### Computed values: density of states near the Fermi level and work function of films that contain aluminium

The table lists 8 films that contain aluminium with their density of states near the Fermi level and work function. All values were calculated with PBEsol in SIESTA. Before these calculations, each crystal structure had been relaxed with r2SCAN.

```
crystal          crystal structure    film  DOS within 0.2 eV of the Fermi level (states/eV per atom)  work function (eV)
Al5Co4Ru(110)               P4/mmm   8.1 Å                                                        0.9                 4.8
Nb2Al3Ni(10-10)           P6_3/mmc   8.9 Å                                                        0.7                 3.8
ZrAlNi(10-10)                P-62m  17.8 Å                                                        0.6                 3.3
Al3Cu(111)              Cu3Au type   9.0 Å                                                        0.4                 3.9
Al4Ni5Cu(110)               P4/mmm   6.1 Å                                                        0.6                 4.7
Al2Cu(111)            antifluorite  13.2 Å                                                        0.4                 4.1
Al4CuRu(100)                  I422   8.9 Å                                                        0.5                 4.2
AlCu(11-20)                WC type   8.3 Å                                                        0.4                 4.0
```

Take the averages. The 5 crystals that contain copper come to 0.5 states/eV per atom in density of states near the Fermi level, and the rest to 0.7 states/eV per atom. Knowing the density of states near the Fermi level of a crystal here does not help to guess its work function.